Using VASP with rev-vdW-DF2, we computed the band gap, mean nearest-neighbour distance, lattice parameter b and density of 6 crystals of space group Ibam. The results are listed in the table.

| crystal | band gap (eV) | mean nearest-neighbour distance (Å) | b (Å) | density (g/cm³) |
|---|---|---|---|---|
| GeTe | 0.00 | 2.78 | 13.4656 | 4.64 |
| GeSe | 0.00 | 2.58 | 11.5759 | 5.17 |
| BeBr2 | 5.12 | 2.20 | 10.3316 | 3.59 |
| BeCl2 | 6.34 | 2.03 | 9.6819 | 2.05 |
| SiS2 | 2.55 | 2.15 | 9.4605 | 2.12 |
| SiSe2 | 1.42 | 2.31 | 9.4222 | 3.72 |

When the crystals were compared, those with a larger band gap mostly had a lower density. This did not hold for BeBr2 and SiS2. The band gap of BeBr2 was larger, 5.12 eV against 2.55 eV, yet its density was higher, 3.59 g/cm³ against 2.12 g/cm³.